Point defects in crystals that contain aluminium: maximum atomic spin moment and gap between filled and empty levels

The table lists the maximum atomic spin moment and gap between filled and empty levels of 10 point defects in crystals that contain aluminium. All values were calculated with r2SCAN in the unnamed code. Relaxation of the structures preceded these runs and used PBE.

| crystal | crystal structure | defect | max. spin moment of an atom (μB) | gap between filled and empty levels (eV) |
|---|---|---|---|---|
| Al2P3H3O9 | P6_3/m | Cl-doped, cell of 34 atoms | 0.136 | 1.812 |
| Al5As3P2 | R3m | Al-on-P antisite (site 2 of 2), cell of 70 atoms | 0.255 | 0.000 |
| AlGaIn2N4 | I-4 | N interstitial, cell of 33 atoms | 0.256 | 0.000 |
| InAlN2 | Cm | C-doped, cell of 36 atoms | 0.406 | 0.378 |
| TaAlN2O | Cc | Ti-doped, cell of 30 atoms | 0.553 | 0.544 |
| AlGaIn4N6 | Cm | In vacancy (site 1 of 4), cell of 35 atoms | 0.570 | 0.163 |
| Mg3AlGaO6 | R3m | N-doped, cell of 44 atoms | 0.585 | 1.658 |
| ScAlO3 | R32 | N-doped, cell of 40 atoms | 0.604 | 1.512 |
| Y2AlGa2InN6 | P1 | Y vacancy (site 1 of 2), cell of 35 atoms | 0.615 | 0.330 |
| AlGa2As3 | Imm2 | Fe-doped, cell of 30 atoms | 3.521 | 0.531 |

The maximum atomic spin moment and the gap between filled and empty levels show no clear relation in this table.